For 10 crystals that contain vanadium, we calculated the maximum zone-centre phonon frequencies without LO shift with LDA in the unnamed plane-wave code, and the results are collected in the table below. Unlike the other columns, the mean atomic mass is obtained from the formula rather than from the calculations.

```
crystal           mean atomic mass (u)  max. phonon at Γ, no LO shift (cm⁻¹)
VC (rock salt)                      31                                584.76
RbVMnO6 (Imma)                      32                                843.10
VN (rock salt)                      32                                408.74
VO (rock salt)                      33                                263.56
VSi (rock salt)                     40                                423.46
La2TiVO6 (Fm-3m)                    47                                754.81
Ta3VO10 (Pm)                        54                               1033.45
V4Co7Ge6 (Im-3m)                    62                                352.08
VWN2 (P3m1)                         66                                766.99
VTe2 (CdI2 type)                   102                                303.73
```

Of all entries, Ta3VO10 has the highest maximum zone-centre phonon frequency without LO shift (1033.45 cm⁻¹) and VO the lowest (263.56 cm⁻¹). No clear relation between maximum zone-centre phonon frequency without LO shift and mean atomic mass is apparent in this table. Separating the 4 crystals that contain oxygen from the rest gives mean maximum zone-centre phonon frequencies without LO shift of 723.73 cm⁻¹ and 473.29 cm⁻¹, respectively.